Sheets that contain tellurium, energy above the bulk and layer spacing

Calculated with PET-MAD-S 1.6+D3(BJ) in UPET, the energy above the bulk and layer spacing of 11 sheets that contain tellurium are listed here.

| crystal | form | energy above the bulk (J/m²) | layer spacing (Å) |
|---|---|---|---|
| Sn4Te3SeS4 | 2 layers | 0.33 | 6.3921 |
| WMoTeS3 | 2 layers | 0.53 | 6.5165 |
| In2Te5 | 2 layers | 0.32 | 6.8559 |
| BiTeI | 3 layers | 0.30 | 6.9967 |
| GaTeCl | 3 layers | 0.24 | 7.2447 |
| Ga6TeSe3S2 | 3 layers | 0.30 | 8.0160 |
| Al2TeSe | 3 layers | 0.25 | 8.4602 |
| In3TeSeS | 2 layers | 0.29 | 8.6126 |
| CdMoTeO6 | 2 layers | 0.60 | 9.0203 |
| ScSbTe2Se | 2 layers | 0.47 | 10.0506 |
| BiSb3Te4Se2 | 2 layers | 0.35 | 10.2194 |

Layer spacing and energy above the bulk show no clear relation in this table. The energy above the bulk is highest for CdMoTeO6 and lowest for GaTeCl.